**Calculated ionisation energy and minimum direct gap for films that contain sulfur**

The table lists 8 films that contain sulfur with their ionisation energy and minimum direct gap. We calculated these values with PBEsol, using GPAW 26.7.0. All structures had been relaxed with LDA before these calculations.

| crystal | crystal structure | film | ionisation energy (eV) | minimum direct gap (eV) |
|---|---|---|---|---|
| ZnHg2Te2S(010) | – | 13 Å, S at the surface | 5.1 | 0.3 |
| AlInS3(10-10) | P6_3/mmc | 13.5 Å | 5.5 | 0.8 |
| PbS(001) | rock salt | 17.5 Å | 4.3 | 0.8 |
| Sb4Te3S3(010) | C2/m | 4.1 Å | 4.6 | 1.3 |
| ZrPbS3(010) | Pnma | 7.4 Å | 5.9 | 1.5 |
| HfSnS3(010) | Pnma | 3.7 Å | 6.1 | 2.0 |
| SiS2(110) | I-42d | 5.7 Å | 6.3 | 2.1 |
| Cd2TeS(11-20) | P3m1 | 4.3 Å | 5.8 | 2.3 |

At 2.3 eV, Cd2TeS(11-20) shows the largest minimum direct gap of the set. ZnHg2Te2S(010) shows the smallest, with 0.3 eV. A larger minimum direct gap usually goes with a higher ionisation energy in this set. Cd2TeS(11-20) and HfSnS3(010) form an exception. Cd2TeS(11-20) leads in minimum direct gap, with 2.3 eV against 2.0 eV. Its ionisation energy is lower nonetheless, with 5.8 eV against 6.1 eV.